For 12 crystals that contain platinum, the phonon-limited resistivity at 300 K, product of resistivity and mean free path and formation energy given below were calculated with PBEsol using the unnamed code.

```
crystal               resistivity from phonons at 300 K (μΩ cm)  resistivity × mean free path (×10⁻¹⁶ Ω m²)  formation energy (eV/atom)
CuPt3 (P-6m2)                                                 8                                       5.507                      -0.039
Al2PtRu (P4/mmm)                                              3                                      19.806                      -0.930
Al3PtRhRu (P4mm)                                              9                                      20.050                      -0.950
Al3Pt2 (P-3m1)                                                6                                      17.110                      -0.995
PtRu3 (P-6m2)                                                10                                       6.232                       0.001
SrPtAs (P6_3/mmc)                                            52                                      14.657                      -1.003
BaGa3Pt (I4mm)                                               26                                      13.101                      -0.662
PtRhMo2 (P4mm)                                               13                                       9.059                      -0.172
PtWMo2 (P4/mmm)                                              13                                       5.686                      -0.084
Al2Pt (antifluorite)                                          7                                       8.211                      -0.873
CuPt3 (Cu3Au type)                                            8                                       6.755                      -0.109
InAuPtSn (P3m1)                                              10                                      10.081                      -0.392
```

A higher formation energy tends to go with a smaller product of resistivity and mean free path in this table. For Al2PtRu and SrPtAs, the formation energy is -0.930 eV/atom and -1.003 eV/atom, and the product of resistivity and mean free path is 19.806 ×10⁻¹⁶ Ω m² and 14.657 ×10⁻¹⁶ Ω m². Here the crystal with the higher formation energy has the larger product of resistivity and mean free path, against the tendency. The product of resistivity and mean free path ranges from 5.507 ×10⁻¹⁶ Ω m² for CuPt3 (P-6m2) to 20.050 ×10⁻¹⁶ Ω m² for Al3PtRhRu.